We calculated the minimum direct gaps of 14 crystals of three elements with LDA, using Quantum ESPRESSO. The table collects the results. Before these calculations, the structures had been relaxed with HSE06. The mean atomic mass is not a calculated result. It follows from the formula.

| crystal | structure | mean atomic mass (u) | minimum direct gap (eV) |
|---|---|---|---|
| W3MoO12 | I4mm | 52.5 | 0.3 |
| HfPbN2 | P4/nmm | 103.4 | 0.7 |
| ZrSnS4 | P-4m2 | 56.4 | 0.8 |
| AlCuTe2 | I-42d | 86.4 | 1.0 |
| SrPbO2 | P-3m1 | 81.7 | 1.0 |
| Sc2InN3 | C2/c | 41.1 | 1.4 |
| Sr2TiO4 | I4/mmm | 41.0 | 2.2 |
| ZnGeO3 | R-3 | 37.2 | 2.6 |
| LiNbO3 | R3c | 29.6 | 3.7 |
| LaNbO4 | C2/c | 49.3 | 3.9 |
| ZrGeO4 | I4_1/a | 38.0 | 4.1 |
| MgSiO3 | Cmcm | 20.1 | 5.2 |
| MgSiO3 | R-3 | 20.1 | 6.4 |
| SrCaF4 | P4/mmm | 33.9 | 6.6 |

The minimum direct gap ranges from 0.3 eV for W3MoO12 up to 6.6 eV for SrCaF4. Crystals with a larger minimum direct gap mostly have a lower mean atomic mass. W3MoO12 and AlCuTe2 are one counterexample. The minimum direct gap of AlCuTe2 (1.0 eV) is larger than that of W3MoO12 (0.3 eV), but the mean atomic mass of AlCuTe2 (86.4 u) is higher than that of W3MoO12 (52.5 u).